# Substitution energy and distance to the site's neighbours for a set of aluminium-doped crystals that contain tin

The following table gathers 10 aluminium-doped crystals that contain tin, together with their substitution energy and distance to the site's neighbours as calculated at the PET-OMAD-S level in UPET.

\begin{tabular}{lrrrr}
\hline
crystal & crystal structure & defect & substitution energy (eV) & mean distance to neighbours (Å) \\
\hline
SiGe6Sn & P3m1 & Al-doped, cell of 32 atoms & -0.08 & 2.44 \\
Cd2SnSeS2 & I4mm & Al-doped, cell of 30 atoms & -1.09 & 2.49 \\
Si2GeSn & P-4m2 & Al-doped, cell of 32 atoms & 0.14 & 2.54 \\
Ge3Sn & P3m1 & Al-doped, cell of 36 atoms & 0.48 & 2.56 \\
AgAu2Sn & P-6m2 & Al-doped, cell of 32 atoms & -0.19 & 2.64 \\
HgSn2Pb3Se6 & P-1 & Al-doped, cell of 36 atoms & -0.30 & 2.69 \\
ZnPt6Sn & P4/mmm & Al-doped, cell of 32 atoms & -1.51 & 2.75 \\
Au5Sn & R32 & Al-doped, cell of 24 atoms & -0.71 & 2.85 \\
Cd6SnSb & P4/mmm & Al-doped, cell of 32 atoms & 0.28 & 3.02 \\
Ba5Ga5Sn & P-6m2 & Al-doped, cell of 44 atoms & 1.72 & 3.45 \\
\hline
\end{tabular}

A plot of the distance to the site's neighbours against the substitution energy would show the points scattered without a clear trend.

We treat every defect as neutral and compute its energy for atoms exchanged with the pure elements.